# Volume per atom and minimum direct gap across crystals that contain sulfur

For 17 crystals that contain sulfur the volume per atom and minimum direct gap were computed with rev-vdW-DF2, using VASP 6.6.1, and the results are listed below.

```
crystal     structure  volume per atom (Å³)  minimum direct gap (eV)
SI               Aea2                  31.6                      1.4
Ge4SnTe4S         R3m                  27.1                      0.6
InS             P-6m2                  26.6                      0.6
ZnPbS2            R3m                  26.2                      1.6
ZnSnSeS           R3m                  26.1                      0.9
Mg2CdSnS4        Pmm2                  24.8                      0.3
Zr4Se5S3         P3m1                  24.1                      0.9
Ge8TeSe4S3         Pm                  23.2                      0.7
Ga2SeS             Cm                  23.2                      1.5
Mo4Te4Se3S         Cm                  22.7                      1.0
W2Mo2Te5S3         Pm                  22.5                      0.3
GeSn3S8          P2/m                  22.2                      0.9
GaS              R-3m                  21.8                      1.4
Sb2S2O           C2/m                  21.8                      1.1
AlSiS            R-3m                  21.5                      1.4
W2Se3S             Cm                  20.1                      1.4
CrWS4           P-6m2                  17.0                      0.5
```

Comparing the minimum direct gap with the volume per atom across the table, no obvious trend shows up. If you take only the 3 crystals that contain tungsten, their mean volume per atom is 19.9 Å³. For the others it is 24.5 Å³.